The 12 point defects in crystals that contain silicon in the table below were calculated with PBE in the unnamed plane-wave code, and for each we give the maximum gap near the Fermi level and change in volume per atom.

\begin{tabular}{lrrrr}
\hline
crystal & crystal structure & defect & max. gap near the Fermi level (eV) & change in volume (\%) \\
\hline
Si2GeO6 & C2 & 12.5\% Ga & 4.21 & 2.06 \\
Si3Ge3N8 & Cc & B-doped, cell of 28 atoms & 3.36 & -4.19 \\
Si3GeO8 & C2/m & 4.17\% F & 2.60 & 2.57 \\
SnSiO4 & Cmmm & Ga-doped, cell of 24 atoms & 2.23 & -1.97 \\
SiC & wurtzite & 12.5\% P & 2.22 & -0.85 \\
SiGeO4 & Cmmm & F-doped, cell of 24 atoms & 1.84 & 3.96 \\
Ge2SiN4 & Pm & 16.7\% Sb & 1.54 & 3.09 \\
Si4GeC5 & R3m & Bi-doped, cell of 40 atoms & 1.43 & 3.36 \\
Si5GeC4 & I-4 & Sn-doped, cell of 40 atoms & 0.94 & 2.34 \\
Si3Ge & P3m1 & 5.56\% As & 0.33 & -0.02 \\
Si7Ge8Sn & Cm & P-doped, cell of 32 atoms & 0.23 & -0.81 \\
SiGe & wurtzite & As-doped, cell of 48 atoms & 0.23 & 0.15 \\
\hline
\end{tabular}

Comparing the change in volume per atom with the maximum gap near the Fermi level, no clear trend emerges across these crystals. The mean maximum gap near the Fermi level is 2.72 eV among the 4 entries that contain oxygen and 1.28 eV among those that do not.